Lattice parameter a and c-axis Drude plasma energy for crystals of space group P4mm

Calculated values of lattice parameter a and c-axis Drude plasma energy are given below for 8 crystals of space group P4mm. All calculations used PBE and were run in VASP 6.6.1.

| crystal | a (Å) | c-axis Drude plasma energy (eV) |
|---|---|---|
| CoNiCuPt | 2.6570 | 4.96 |
| Fe2PdPt | 2.7220 | 4.61 |
| NiCu2Ag | 2.7341 | 5.75 |
| Mn2PdPt | 2.8398 | 4.33 |
| Al2Ni2PtRu | 2.8436 | 3.72 |
| Al2Ni2CuPt | 2.9504 | 4.61 |
| Al3NiIrRu | 3.0054 | 3.93 |
| TiNiRuW | 3.1387 | 3.61 |

Crystals whose lattice parameter a is larger mostly show a lower c-axis Drude plasma energy. Al2Ni2CuPt and Mn2PdPt are an exception: the lattice parameter a of Al2Ni2CuPt is larger (2.9504 Å against 2.8398 Å), but its c-axis Drude plasma energy of 4.61 eV is higher than that of Mn2PdPt (4.33 eV). For the 3 entries that contain ruthenium, the mean c-axis Drude plasma energy is 3.75 eV. The remaining entries have a mean of 4.85 eV. The c-axis Drude plasma energy ranges from 3.61 eV for TiNiRuW to 5.75 eV for NiCu2Ag.